## Calculated values for tellurium-doped crystals that contain selenium: gap between filled and empty levels, distance to the site's neighbours and change in volume per atom

The table that follows gives calculated values of gap between filled and empty levels, distance to the site's neighbours and change in volume per atom for 8 tellurium-doped crystals that contain selenium. All calculations were run in tblite 0.8.0 with GFN1-xTB.

```json
[
  {"crystal": "W2SeS3", "crystal structure": "P3m1", "defect": "Te-doped, cell of 24 atoms", "gap between filled and empty levels (eV)": 1.35, "mean distance to neighbours (Å)": 2.71, "change in volume (%)": 1.493},
  {"crystal": "WSeS", "crystal structure": "R3m", "defect": "Te-doped, cell of 36 atoms", "gap between filled and empty levels (eV)": 1.34, "mean distance to neighbours (Å)": 2.71, "change in volume (%)": 1.377},
  {"crystal": "WSe2", "crystal structure": "P6_3/mmc", "defect": "Te-doped, cell of 24 atoms", "gap between filled and empty levels (eV)": 1.10, "mean distance to neighbours (Å)": 2.71, "change in volume (%)": 0.157},
  {"crystal": "W2Mo2SeS7", "crystal structure": "P3m1", "defect": "Te-doped, cell of 48 atoms", "gap between filled and empty levels (eV)": 1.09, "mean distance to neighbours (Å)": 2.71, "change in volume (%)": 0.851},
  {"crystal": "W3MoSe8", "crystal structure": "Pmm2", "defect": "Te-doped, cell of 24 atoms", "gap between filled and empty levels (eV)": 1.02, "mean distance to neighbours (Å)": 2.71, "change in volume (%)": 0.115},
  {"crystal": "WMoSe4", "crystal structure": "P-6m2", "defect": "Te-doped, cell of 24 atoms", "gap between filled and empty levels (eV)": 0.96, "mean distance to neighbours (Å)": 2.73, "change in volume (%)": -0.120},
  {"crystal": "WMoSe2S2", "crystal structure": "P3m1", "defect": "Te-doped, cell of 48 atoms", "gap between filled and empty levels (eV)": 0.96, "mean distance to neighbours (Å)": 2.73, "change in volume (%)": -0.040},
  {"crystal": "ZrSeS", "crystal structure": "Imma", "defect": "Te-doped, cell of 24 atoms", "gap between filled and empty levels (eV)": 0.25, "mean distance to neighbours (Å)": 2.91, "change in volume (%)": 0.373}
]
```

A larger gap between filled and empty levels generally goes along with a smaller distance to the site's neighbours in this table. No crystal in the table exceeds Te-doped W2SeS3 in gap between filled and empty levels (1.35 eV), and none falls below Te-doped ZrSeS (0.25 eV).